### A table of elastic constant C44, Poisson's ratio, lattice parameter c and Drude plasma energy for crystals of space group P-3m1 that contain germanium

The table below lists the elastic constant C44, Poisson's ratio, lattice parameter c and Drude plasma energy of 6 crystals of space group P-3m1 that contain germanium. All values were calculated with PBEsol in the unnamed code.

```
crystal,C44 (GPa),Poisson's ratio,c (Å),Drude plasma energy (eV)
AlCo2Ge2,61.2,0.30,4.71,4.051
CuAuGe2,36.8,0.37,5.16,7.697
CuAgGe2,34.0,0.37,5.26,7.582
LaSi2Ge2,63.3,0.31,6.38,5.505
LaCd2Ge2,13.3,0.35,7.04,4.669
LaMg2Ge2,30.9,0.30,7.09,4.235
```

The Poisson's ratio and the Drude plasma energy tend to go together here. In most cases, a crystal whose Poisson's ratio is higher also has a Drude plasma energy that is higher, although there can be exceptions. One exception is given by LaCd2Ge2 and LaSi2Ge2, with values of Poisson's ratio of 0.35 and 0.31 and values of Drude plasma energy of 4.669 eV and 5.505 eV. Here the crystal with the higher Poisson's ratio, LaCd2Ge2, has the lower Drude plasma energy.